The table lists the maximum zone-centre phonon frequency without LO shift and effective hole mass of 12 crystals that contain potassium, which we calculate with PBE in VASP 6.6.1.

```
crystal            structure  max. phonon at Γ, no LO shift (cm⁻¹)  hole mass (mₑ)
KLi7O4                 P-43m                                   603            3.40
KSbN2O8                  R-3                                  1331            2.50
Rb2K2Se3S3                Cm                                   432            2.48
K2BrCl                P4/mmm                                   131            1.53
CsKTeCl6               F-43m                                   274            2.46
KGdSeO                   R3m                                   316            0.47
KInTe2                I4/mcm                                   176            0.65
K4CdP2                  R-3m                                   327            2.25
KSn3P3                  Pnma                                   317            0.67
K6ZnTe4               P6_3mc                                   149            0.80
KPbCl3      cubic perovskite                                   130            0.21
K5Br4Cl               I4/mmm                                   156            1.70
```

The effective hole mass reaches its maximum for KLi7O4 (3.40 mₑ) and its minimum for KPbCl3 (0.21 mₑ). Where the effective hole mass is larger, the maximum zone-centre phonon frequency without LO shift is usually higher too. One exception involves K2BrCl and KGdSeO. The effective hole mass of K2BrCl is larger (1.53 mₑ against 0.47 mₑ), but its maximum zone-centre phonon frequency without LO shift is lower (131 cm⁻¹ against 316 cm⁻¹). An effective hole mass of 2.50 mₑ for KSbN2O8 and 2.46 mₑ for CsKTeCl6 puts the two close together, but the maximum zone-centre phonon frequency without LO shift sets them apart: 1331 cm⁻¹ against 274 cm⁻¹.